### Change in volume per atom and maximum gap near the Fermi level for a set of zirconium-doped crystals

The table lists the change in volume per atom and maximum gap near the Fermi level of 9 zirconium-doped crystals, all calculated with PBE+D3(BJ) in VASP 6.6.1.

```
crystal,crystal structure,defect,change in volume (%),max. gap near the Fermi level (eV)
KNbCl6,P2_1,"Zr-doped, cell of 32 atoms",0.60,2.095
HfIN,R-3m,"Zr-doped, cell of 24 atoms",0.28,0.903
HfSeS,P3m1,"Zr-doped, cell of 27 atoms",0.12,0.519
HfSnS4,P-3m1,"Zr-doped, cell of 24 atoms",0.11,0.842
HfSnSeS3,P3m1,"Zr-doped, cell of 24 atoms",0.08,0.410
HfSe2,CdI2 type,"Zr-doped, cell of 27 atoms",0.07,0.236
Hf3SeS5,P3m1,"Zr-doped, cell of 36 atoms",0.07,0.423
Bi2Sb2Te3Se3,R3m,"Zr-doped, cell of 30 atoms",-0.76,0.365
Bi3SbTe6,Cm,"Zr-doped, cell of 30 atoms",-1.01,0.333
```

The calculated maximum gap near the Fermi level was largest for Zr-doped KNbCl6 (2.095 eV) and smallest for Zr-doped HfSe2 (0.236 eV). The change in volume per atom tended to follow the maximum gap near the Fermi level. Crystals whose maximum gap near the Fermi level was larger generally showed a larger change in volume per atom. The tendency did not hold for Zr-doped Bi2Sb2Te3Se3 and Zr-doped HfSe2. Zr-doped Bi2Sb2Te3Se3 had a maximum gap near the Fermi level of 0.365 eV and a change in volume per atom of -0.76 %, while Zr-doped HfSe2 had 0.236 eV and 0.07 %, so the larger maximum gap near the Fermi level came with the smaller change in volume per atom. Splitting the table into the 5 crystals that contain selenium and the rest gave mean maximum gaps near the Fermi level of 0.391 eV and 1.043 eV.